Below are calculated values of the Debye temperature, mean nearest-neighbour distance, formation energy and elastic constant C44 for 9 crystals that contain silicon. The method is MACE-MPA-0+D3(BJ), and the program is MACE.

\begin{tabular}{lrrrrr}
\hline
crystal & structure & elastic Debye temperature (K) & mean nearest-neighbour distance (Å) & formation energy (eV/atom) & C44 (GPa) \\
\hline
Hf3Si3N8 & R3 & 486 & 1.7930 & -1.30 & 76 \\
CuSiPS & R3m & 350 & 2.1739 & -0.38 & 28 \\
TiSiO4 & F-43m & 457 & 1.6549 & -2.98 & 36 \\
Hf3SiO8 & P-43m & 490 & 1.9022 & -3.58 & 79 \\
SnSiO4 & F-43m & 369 & 1.6675 & -2.11 & 41 \\
ScNbSiGeO8 & I-4m2 & 620 & 1.7610 & -2.75 & 70 \\
MgSc2SiO6 & P-6m2 & 547 & 1.8758 & -3.14 & 111 \\
Ba2TiSiO6 & Fm-3m & 643 & 2.0612 & -3.08 & 169 \\
TiSiC2 & P6\_3mc & 578 & 1.9144 & -0.07 & 45 \\
\hline
\end{tabular}

- The Debye temperature and the elastic constant C44 tend to rise together. Where the Debye temperature is higher, the elastic constant C44 is mostly higher too.
- The tendency fails for ScNbSiGeO8 and Hf3SiO8. Of the two, ScNbSiGeO8 has the higher Debye temperature, with 620 K against 490 K. But the elastic constant C44 of ScNbSiGeO8 is lower: 70 GPa against 79 GPa.
- TiSiC2 and Hf3Si3N8 also depart from the trend. With 578 K, TiSiC2 has a higher Debye temperature than Hf3Si3N8, which has 486 K. The elastic constant C44 of TiSiC2 (45 GPa) is still lower than the elastic constant C44 of Hf3Si3N8 (76 GPa).
- Of all crystals in the table, Ba2TiSiO6 has the highest elastic constant C44, at 169 GPa. The lowest elastic constant C44 belongs to CuSiPS, at 28 GPa.